For 10 crystals that contain silicon the calculated longitudinal speed of sound, Debye temperature, volume per atom and elastic constant C11 are given below. The calculations used vdW-DF-cx and were run in SIESTA 5.4.2.

| crystal | longitudinal speed of sound (km/s) | elastic Debye temperature (K) | volume per atom (Å³) | C11 (GPa) |
|---|---|---|---|---|
| In2CdSiAs4 (I-42m) | 4.2 | 250 | 26.679 | 82 |
| Si3Sn (P-4m2) | 6.1 | 406 | 23.906 | 140 |
| Mg2Si (antifluorite) | 7.9 | 573 | 21.754 | 121 |
| Si3Ge (P-4m2) | 7.2 | 512 | 21.302 | 166 |
| BaAlSiH (P3m1) | 5.2 | 388 | 20.739 | 133 |
| HfPtSi (half-Heusler) | 4.8 | 306 | 18.594 | 252 |
| HfNiSi (half-Heusler) | 5.6 | 416 | 15.856 | 288 |
| CaSiF6 (Fm-3m) | 6.4 | 435 | 15.599 | 172 |
| HfSiC2 (P-4m2) | 5.6 | 338 | 13.134 | 321 |
| SiC (zinc blende) | 12.2 | 1149 | 10.575 | 385 |

Of all entries, SiC shows the highest Debye temperature (1149 K) and In2CdSiAs4 the lowest (250 K). Crystals with a higher Debye temperature tend to have a higher longitudinal speed of sound as well, though not in every case. The tendency does not hold for BaAlSiH and HfSiC2. Although BaAlSiH has the higher Debye temperature, 388 K compared with 338 K, its longitudinal speed of sound of 5.2 km/s is lower than the 5.6 km/s of HfSiC2.